Calculated values of density and longitudinal speed of sound for crystals of space group Cm

Calculations with PET-MAD-S 1.6, performed in UPET, yield the density and longitudinal speed of sound of the 12 crystals of space group Cm listed below. No calculation enters the mean atomic mass, which is given by the formula of each crystal.

| crystal | density (g/cm³) | mean atomic mass (u) | longitudinal speed of sound (km/s) |
|---|---|---|---|
| Zr2Hf2SeS7 | 4.9 | 70 | 4.13 |
| Hf2Ti2CN3 | 9.7 | 63 | 6.79 |
| Cd6TeSe4S | 5.4 | 96 | 3.46 |
| Ga6As3P2N | 5.0 | 60 | 5.34 |
| Ta5NbC3 | 13.8 | 115 | 5.35 |
| Pt2TeSe2S | 8.7 | 118 | 2.84 |
| Si8GeSn6C | 4.5 | 64 | 5.03 |
| Ca2Mg4AsN3 | 3.1 | 29 | 6.92 |
| Ta2Nb4AsP5 | 8.3 | 80 | 6.01 |
| TaNb3Bi2As2 | 10.6 | 128 | 4.74 |
| Al5Sb2P3 | 3.3 | 47 | 5.94 |
| In6AsN5 | 6.7 | 69 | 5.10 |

Crystals with a higher longitudinal speed of sound tend to have a lower mean atomic mass. A counterexample is provided by Ta5NbC3 and Zr2Hf2SeS7. The longitudinal speed of sound is 5.35 km/s for Ta5NbC3 and 4.13 km/s for Zr2Hf2SeS7, so that of Ta5NbC3 is higher. The mean atomic mass is 115 u for Ta5NbC3 and 70 u for Zr2Hf2SeS7, so that of Ta5NbC3 is higher. Averaged over the 3 crystals that contain selenium, the longitudinal speed of sound is 3.48 km/s, compared with 5.69 km/s for the others.